Volume per atom, density of states near the Fermi level and Fermi velocity calculated for crystals that contain rubidium

The table summarizes the volume per atom, density of states near the Fermi level and Fermi velocity computed for 6 crystals that contain rubidium, using the r2SCAN method as implemented in VASP 6.6.1.

| crystal | volume per atom (Å³) | DOS within 0.2 eV of the Fermi level (states/eV per atom) | mean Fermi velocity (×10⁵ m/s) |
|---|---|---|---|
| RbIrS2 (R-3m) | 24.920 | 0.30 | 2.441 |
| RbN2 (I4/mmm) | 21.408 | 0.66 | 3.318 |
| Rb3Sr (Cu3Au type) | 82.584 | 1.04 | 5.172 |
| RbO2 (I4/mmm) | 19.164 | 1.91 | 1.018 |
| RbO (rock salt) | 22.833 | 3.72 | 1.258 |
| RbO (zinc blende) | 31.197 | 4.88 | 0.612 |

The upper end of the density of states near the Fermi level range is occupied by RbO (zinc blende) (4.88 states/eV per atom) and the lower end by RbIrS2 (0.30 states/eV per atom). A broad inverse correlation between density of states near the Fermi level and Fermi velocity is observed, with a higher density of states near the Fermi level mostly going together with a lower Fermi velocity. An exception is provided by Rb3Sr and RbIrS2: Rb3Sr has the higher density of states near the Fermi level (1.04 states/eV per atom against 0.30 states/eV per atom), yet its Fermi velocity is higher (5.172 ×10⁵ m/s against 2.441 ×10⁵ m/s). For the 3 crystals that contain oxygen, the density of states near the Fermi level averages 3.50 states/eV per atom, against 0.67 states/eV per atom for all other entries.